# Table of densities of states near the Fermi level for crystals that contain chromium

I calculated densities of states near the Fermi level for 8 crystals that contain chromium with LAK, using VASP. The results are collected in the table below. The geometries had been relaxed with PBEsol before I ran these calculations. I derived the mean atomic mass from each formula. It is not a calculated result.

| crystal | structure | mean atomic mass (u) | DOS within 0.2 eV of the Fermi level (states/eV per atom) |
|---|---|---|---|
| CrAgTe2 | R3m | 103.77 | 0.085 |
| CrCdTeS | P3m1 | 81.02 | 0.378 |
| NbCrSiC | R3m | 46.25 | 0.390 |
| CrWCN | I-4m2 | 65.46 | 0.419 |
| CrW3MoN5 | P3m1 | 76.95 | 0.465 |
| TiCr3Al2C2 | P3m1 | 35.23 | 0.494 |
| Cr3Si | Pm-3n | 46.02 | 0.624 |
| CrMoN2 | Pmm2 | 43.99 | 0.633 |

I find the highest density of states near the Fermi level for CrMoN2 (0.633 states/eV per atom) and the lowest for CrAgTe2 (0.085 states/eV per atom). In most cases a higher density of states near the Fermi level goes along with a lower mean atomic mass. This does not hold for CrW3MoN5 and NbCrSiC. Although CrW3MoN5 has the higher density of states near the Fermi level (0.465 states/eV per atom against 0.390 states/eV per atom), its mean atomic mass of 76.95 u is higher than that of NbCrSiC, 46.25 u. These calculations do not show whether all of these crystals can be made, and some of them exist only on paper.